## Point defects in crystals that contain potassium: gap between filled and empty levels and maximum atomic spin moment

Calculations with LAK in VASP gave gap between filled and empty levels and maximum atomic spin moment for 7 point defects in crystals that contain potassium, as tabulated below. Geometries come from an earlier relaxation with PBE.

| crystal | crystal structure | defect | gap between filled and empty levels (eV) | max. spin moment of an atom (μB) |
|---|---|---|---|---|
| KBiS2 | R-3m | Bi vacancy, cell of 27 atoms | 0.0 | 0.1 |
| KNaSb2O6 | R3 | Na vacancy, cell of 39 atoms | 0.0 | 0.1 |
| KNaTiF6 | F-43m | Ba-doped, cell of 36 atoms | 0.0 | 0.2 |
| KAuCl4 | P2_1/c | Pt-doped, cell of 24 atoms | 0.3 | 0.6 |
| K2Te | Immm | Bi-doped, +1% biaxial strain in the (110) plane, cell of 24 atoms | 0.5 | 0.5 |
| KLiTa2O6 | Pmm2 | Ta vacancy, cell of 29 atoms | 0.9 | 0.5 |
| K2HCl | R-3m | H vacancy, cell of 27 atoms | 1.0 | 0.0 |

The data show no consistent pattern between gap between filled and empty levels and maximum atomic spin moment. Of all entries, Pt-doped KAuCl4 shows the largest maximum atomic spin moment and the H vacancy in K2HCl the smallest: 0.6 μB against 0.0 μB.